The table below lists the mean nearest-neighbour distance and surface energy of 10 films with (100) faces, calculated with MACE-MPA-0 in MACE.

| crystal | crystal structure | film | mean nearest-neighbour distance (Å) | surface energy (J/m²) |
|---|---|---|---|---|
| Y2Si3N4O3(100) | P-42_1m | 11.5 Å | 1.7668 | 2.23 |
| TaVN2(100) | Imm2 | 5.7 Å | 1.9721 | 1.88 |
| MgZnO2(100) | C2/m | 6.4 Å | 2.1240 | 0.75 |
| MnFeNi2(100) | I-4m2 | 3.5 Å | 2.4346 | 1.94 |
| AlCoRu(100) | I4mm | 7.1 Å | 2.4513 | 2.44 |
| HfSi(100) | Pnma | 10.3 Å | 2.5377 | 2.28 |
| W3Si5Ge(100) | Fmm2 | 9.1 Å | 2.5496 | 1.82 |
| Na2La2Sb2O(100) | Imm2 | 11.7 Å | 2.6708 | 0.54 |
| NbW(100) | Cmme | 9.7 Å | 2.6930 | 2.99 |
| SrCaSb(100) | I4/mmm | 12.1 Å | 3.3108 | 0.55 |

The surface energy and the mean nearest-neighbour distance appeared unrelated for this set. Na2La2Sb2O(100) (0.54 J/m²) and SrCaSb(100) (0.55 J/m²) were nearly equal in surface energy. The mean nearest-neighbour distance, however, was 2.6708 Å for Na2La2Sb2O(100) and 3.3108 Å for SrCaSb(100). The mean nearest-neighbour distance ranged from 1.7668 Å for Y2Si3N4O3(100) to 3.3108 Å for SrCaSb(100).